Computed outward shift of the neighbours and gap between filled and empty levels for a set of point defects in crystals that contain oxygen

The table below lists the outward shift of the neighbours and gap between filled and empty levels of 12 point defects in crystals that contain oxygen, calculated with r2SCAN in the unnamed plane-wave code.

| crystal | crystal structure | defect | mean outward shift of neighbours (Å) | gap between filled and empty levels (eV) |
|---|---|---|---|---|
| Mg2GeSnO6 | R3 | Sn vacancy, cell of 39 atoms | 0.18 | 0.0 |
| AlGa3O6 | R3 | Ga vacancy (site 3 of 3), cell of 39 atoms | 0.15 | 0.3 |
| Li6BrClO2 | P4/mmm | Br-on-Cl antisite, cell of 40 atoms | 0.03 | 5.3 |
| Mg2ZnO3 | P-3m1 | Zn-on-Mg antisite, cell of 24 atoms | 0.02 | 3.4 |
| ZrTi3O8 | Pm | O vacancy (site 8 of 8), cell of 23 atoms | 0.01 | 0.6 |
| Zr2HfTiO8 | C222 | Hf-on-Zr antisite, cell of 36 atoms | −0.01 | 3.5 |
| ZrHfSO3 | Pmm2 | Hf-on-Zr antisite, cell of 24 atoms | −0.02 | 2.5 |
| InGaZnO4 | R3m | O vacancy (next to 1 Ga and 3 Zn), cell of 27 atoms | −0.11 | 1.1 |
| TiZnO3 | R-3 | O vacancy, cell of 39 atoms | −0.12 | 1.5 |
| SiGe3O8 | C2 | Si-on-Ge antisite (site 1 of 2), cell of 24 atoms | −0.12 | 4.9 |
| Cu3AgO2 | R-3m | Ag vacancy, cell of 23 atoms | −0.21 | 0.0 |
| ZrHfSi2O8 | C2/m | O vacancy (site 4 of 4), cell of 35 atoms | −0.25 | 2.0 |

Of the crystals listed, the Sn vacancy in Mg2GeSnO6 has the largest outward shift of the neighbours (0.18 Å) and the O vacancy in ZrHfSi2O8 the smallest (−0.25 Å). Within this set, knowing the outward shift of the neighbours of a crystal says little about its gap between filled and empty levels.